Using Quantum ESPRESSO with PBEsol+D3(BJ), we computed the minimum direct gaps for a set of 14 crystals that contain oxygen, listed in the table that follows. All calculations start from structures relaxed earlier with PBE. Mean atomic masses are included for reference. They come from the formulas, not from the calculations.

| crystal | minimum direct gap (eV) | mean atomic mass (u) |
|---|---|---|
| Cu2O (Pn-3m) | 0.46 | 47.7 |
| MgZn3Cd2O6 (Cm) | 0.49 | 45.1 |
| InGaZnO4 (R3m) | 1.04 | 44.8 |
| Zn2GeSnO6 (R3) | 1.66 | 41.8 |
| MgZn2CdO4 (Amm2) | 0.65 | 41.4 |
| MgZn3O4 (R3m) | 0.96 | 35.6 |
| Mg2GeSnO6 (R3) | 3.05 | 33.6 |
| MgAlInO4 (R3m) | 2.61 | 32.9 |
| MgZnO2 (Pmn2_1) | 1.72 | 30.4 |
| KSrCO3F (P-6m2) | 4.05 | 29.4 |
| KSbN2O8 (R-3) | 2.31 | 26.4 |
| Si3GeO8 (Cmmm) | 3.54 | 23.7 |
| MgSiO3 (Cm) | 1.31 | 20.1 |
| SiO2 (P3_221) | 5.79 | 20.0 |

As a rule, though not without exceptions, a crystal with a larger minimum direct gap in this table has a lower mean atomic mass. Compare Mg2GeSnO6 with MgSiO3: the minimum direct gap is larger for Mg2GeSnO6 (3.05 eV against 1.31 eV), while the mean atomic mass is higher (33.6 u against 20.1 u). Splitting the table helps here: crystals that contain silicon (3 of them) average 3.55 eV in minimum direct gap, the remaining ones 1.73 eV.